This table covers 9 crystals that contain potassium. Listed are effective electron mass and volume per atom, calculated at the PBE level with GPAW 26.7.0.

```
crystal	electron mass (mₑ)	volume per atom (Å³)
K4Ag2BiSb (Amm2)	0.21	35.98
KInS2 (R-3m)	0.21	24.54
RbK3Cd4Cl12 (Im-3m)	0.25	28.91
KI (CsCl type)	0.30	40.65
KCa4AsO3 (P-6m2)	0.38	24.54
KCuHgI4 (P222)	0.39	48.02
K2ZrZnSe4 (F-43m)	0.48	44.54
K3PS4 (I-42m)	0.51	34.36
KAuF4 (I4/mcm)	3.30	18.61
```

Across these crystals, volume per atom and effective electron mass vary without a clear connection.

Calculations like these say nothing about whether every crystal here can be made, and some are known only on paper.